The table lists 8 point defects in crystals that contain tantalum with their distance to the site's neighbours and change in volume per atom, calculated with SevenNet-0 in SevenNet 0.13.0.

```
crystal,crystal structure,defect,mean distance to neighbours (Å),change in volume (%)
Y2TaNbO8,C2,"Lu-doped, cell of 24 atoms",2.3396,-1.304
TaC,WC type,"B-doped, cell of 36 atoms",2.3369,0.813
Ti3TaSi8,Amm2,6.25% Sb,2.7492,2.405
TaSiC2,P3m1,5.56% As,2.4196,3.268
TaNbN2,Imm2,25% B,2.2984,5.796
TaPt3,Pmmn,16.7% Zn,2.8268,-0.728
YTaSi2,Pmc2_1,12.5% Hf,2.8322,0.891
Li2TaNbO6,R3,"Sn-doped, cell of 40 atoms",2.0796,0.363
```

- YTaSi2 with 12.5% Hf has the largest distance to the site's neighbours in the table, 2.8322 Å, and Sn-doped Li2TaNbO6 the smallest, 2.0796 Å.
- Knowing the change in volume per atom of a crystal in this table says little about its distance to the site's neighbours.
- Of the crystals listed, 3 contain niobium. Their mean distance to the site's neighbours is 2.2392 Å, compared with 2.6329 Å for the others.